Films with (0001) faces: surface energy and mean nearest-neighbour distance

Calculations with PET-OMat-S+D3(BJ), run in UPET, supply the surface energy and mean nearest-neighbour distance of the 9 films with (0001) faces in the table.

| crystal | crystal structure | film | surface energy (J/m²) | mean nearest-neighbour distance (Å) |
|---|---|---|---|---|
| LaCl3(0001) | P6_3/m | 8.7 Å | 0.5 | 2.804 |
| CaMg2Bi2(0001) | P-3m1 | 15.2 Å | 0.7 | 2.943 |
| Sc2O3(0001) | P-3m1 | 5.6 Å | 0.8 | 2.124 |
| Gd2O3(0001) | P-3m1 | 11.7 Å | 1.1 | 2.315 |
| Lu2O3(0001) | P-3m1 | 17.3 Å | 1.1 | 2.209 |
| Rh2O3(0001) | R-3c | 7.0 Å | 1.6 | 1.971 |
| Al2O3(0001) | R-3c | 8.8 Å | 2.0 | 1.799 |
| Ge3N4(0001) | P6_3/m | 4.7 Å | 2.3 | 1.798 |
| Si3N4(0001) | P6_3/m | 4.4 Å | 3.2 | 1.673 |

The surface energy ranges from 0.5 J/m² for LaCl3(0001) to 3.2 J/m² for Si3N4(0001). On the whole, the surface energy falls as the mean nearest-neighbour distance rises: where the mean nearest-neighbour distance is larger, the surface energy is mostly lower. One exception involves Gd2O3(0001) and Sc2O3(0001). Although Gd2O3(0001) has the larger mean nearest-neighbour distance, with 2.315 Å against 2.124 Å, its surface energy of 1.1 J/m² is higher than that of Sc2O3(0001), 0.8 J/m².